Density of states near the Fermi level, Poisson's ratio and band gap across a set of crystals of space group Amm2

The table below collects the density of states near the Fermi level, Poisson's ratio and band gap of 9 crystals of space group Amm2, all of them calculated with PBE in VASP 6.6.1.

| crystal | DOS within 0.2 eV of the Fermi level (states/eV per atom) | Poisson's ratio | band gap (eV) |
|---|---|---|---|
| TiTaGe2 | 0.49 | 0.37 | 0.0 |
| CoNiB2 | 0.53 | 0.30 | 0.0 |
| Ca2ZnPt | 0.57 | 0.30 | 0.0 |
| TaW2CN2 | 0.33 | 0.24 | 0.0 |
| AlB3SbP3 | 0.17 | 0.25 | 0.0 |
| Pd5PtSi3 | 0.21 | 0.37 | 0.0 |
| Ba2InBi | 0.64 | 0.27 | 0.0 |
| Ta2WCN2 | 0.14 | 0.26 | 0.0 |
| NiPdGe | 0.28 | 0.38 | 0.0 |

As far as this set of crystals is concerned, the Poisson's ratio gives no clear indication of the density of states near the Fermi level. Band gaps calculated with PBE are usually smaller than measured ones.